**Calculated distance to the site's neighbours and change in volume per atom of point defects in crystals that contain carbon**

For 9 point defects in crystals that contain carbon, the distance to the site's neighbours and change in volume per atom were calculated with GFN1-xTB using tblite. The results are collected in the following table.

```
crystal  crystal structure                                                               defect  mean distance to neighbours (Å)  change in volume (%)
C                  diamond  Sb-doped, +0.5% biaxial strain in the (111) plane, cell of 32 atoms                            1.932                 6.692
SiC                  I-4m2                       25% B, +0.5% biaxial strain in the (001) plane                            2.012                 4.373
Si4SnC5               P3m1                                           Ge-doped, cell of 30 atoms                            2.030                 0.461
Si6GeC5                 Cm                                                             8.33% Ga                            2.096                 0.875
Ge3C                    Cm                                                             11.1% Al                            2.115                -0.708
Ti8C5                 R-3m                                           Ta-doped, cell of 26 atoms                            2.195                -3.701
Si5SnC6               P3m1                                            P-doped, cell of 48 atoms                            2.230                 2.147
Ti3CN2               P-3m1                                                              12.5% P                            2.323                 5.567
Ti2CN                 R-3m                                                              14.3% P                            2.331                 4.562
```

The largest change in volume per atom in the table belongs to Sb-doped C, at 6.692 %. The smallest belongs to Ta-doped Ti8C5, at -3.701 %. No clear relation between the change in volume per atom and the distance to the site's neighbours is apparent in this table.